Band gaps of crystals that contain silicon

Below you'll find 11 crystals that contain silicon with their band gaps. These are calculated values. The method was AM05, run in ABINIT. The geometries come from an earlier relaxation with PBEsol. That is not the method behind the values here. The mean atomic mass is simply taken from the composition.

| crystal | structure | mean atomic mass (u) | band gap (eV) |
|---|---|---|---|
| PtSi | Pnma | 111.6 | 0.000 |
| PtSi | zinc blende | 111.6 | 0.000 |
| SiGe | I-4m2 | 50.4 | 0.000 |
| ZrHfSi2O8 | I-4m2 | 37.8 | 4.805 |
| HfSi4C5 | I-4m2 | 35.1 | 0.498 |
| SiGeO4 | Cmmm | 27.5 | 3.038 |
| Si3C | P-4m2 | 24.1 | 0.000 |
| TiSiO4 | Cmcm | 23.3 | 1.692 |
| Mg4TiSiO8 | F-43m | 21.5 | 4.687 |
| SiO2 | rutile | 20.0 | 5.373 |
| SiO2 | P3_121 | 20.0 | 5.869 |

For the 6 crystals that contain oxygen, I get a mean band gap of 4.244 eV. The remaining ones give 0.100 eV. Crystals with a larger band gap mostly have a lower mean atomic mass. It is a tendency, not a strict rule. Against this, ZrHfSi2O8 has a larger band gap than Si3C (4.805 eV against 0.000 eV). Its mean atomic mass, 37.8 u, is higher than that of Si3C, 24.1 u.